The table lists band gap and effective hole mass for 14 crystals that contain cadmium, calculated with GLLB-SC in GPAW. All crystal structures come from a prior relaxation with r2SCAN.

| crystal | band gap (eV) | hole mass (mₑ) |
|---|---|---|
| CdCl2 (rutile) | 4.47 | 1.0 |
| MgCdGeSnO6 (R3) | 3.56 | 2.2 |
| MgCd2SeS2 (Imm2) | 3.05 | 0.5 |
| Y2CdS4 (spinel) | 2.52 | 0.6 |
| CdHg5S6 (P1) | 2.34 | 1.5 |
| Zn2Cd2SeS3 (P3m1) | 2.26 | 0.4 |
| ZnCd5SeS5 (Cm) | 2.18 | 0.5 |
| CdPbSe2 (P6_3mc) | 2.15 | 1.3 |
| Zn3CdHg2S6 (P1) | 1.94 | 0.4 |
| Cd2PbSe3 (P3m1) | 1.83 | 0.9 |
| Y2CdSe4 (spinel) | 1.67 | 0.5 |
| ZnCd3Se4 (Pm) | 1.50 | 0.3 |
| MgCd3Te2Se2 (P3m1) | 1.27 | 0.3 |
| MgCdHgSe3 (P3m1) | 1.00 | 0.3 |

Effective hole mass and band gap tend to rise together: where effective hole mass is larger, band gap is mostly larger. One exception: CdPbSe2, with effective hole mass 1.3 mₑ, has a band gap of 2.15 eV, while MgCd2SeS2, with effective hole mass 0.5 mₑ, has 3.05 eV. So CdPbSe2 has the larger effective hole mass but its band gap is smaller.